The volume per atom, formation energy and bulk modulus given here for 10 crystals of space group Pm come from SevenNet-0 calculations in SevenNet.

```
crystal       volume per atom (Å³)  formation energy (eV/atom)  bulk modulus (GPa)
YAl4Ga4InN10                  10.0                      -0.591              198.47
Ni3IrSi4                      12.8                      -0.576              175.21
CoPdSi                        12.8                      -0.544              188.22
Ni4Pt3IrSi8                   13.8                      -0.595              142.21
Zn2CdSnO4                     14.3                      -1.230               72.38
NiPt2IrSi4                    14.4                      -0.660              154.77
Pt3IrSi3Ge                    15.6                      -0.641              152.89
PdIrSiGe                      15.7                      -0.554              139.83
Be7HgTe8                      24.2                      -0.345               52.34
Si3Ge3Sn2                     24.9                       0.067               56.38
```

A larger volume per atom tends to go with a lower bulk modulus. NiPt2IrSi4 and Ni4Pt3IrSi8 run against the tendency. NiPt2IrSi4 has the larger volume per atom, 14.4 Å³ against 13.8 Å³, yet the higher bulk modulus, 154.77 GPa against 142.21 GPa.

Pt3IrSi3Ge is also an exception: its volume per atom is larger than that of Zn2CdSnO4 (15.6 Å³ against 14.3 Å³), yet its bulk modulus, 152.89 GPa, is higher than the 72.38 GPa of Zn2CdSnO4. For Zn2CdSnO4 the volume per atom is 14.3 Å³ and the bulk modulus is 72.38 GPa. For NiPt2IrSi4 they are 14.4 Å³ and 154.77 GPa, so only the bulk modulus differs clearly.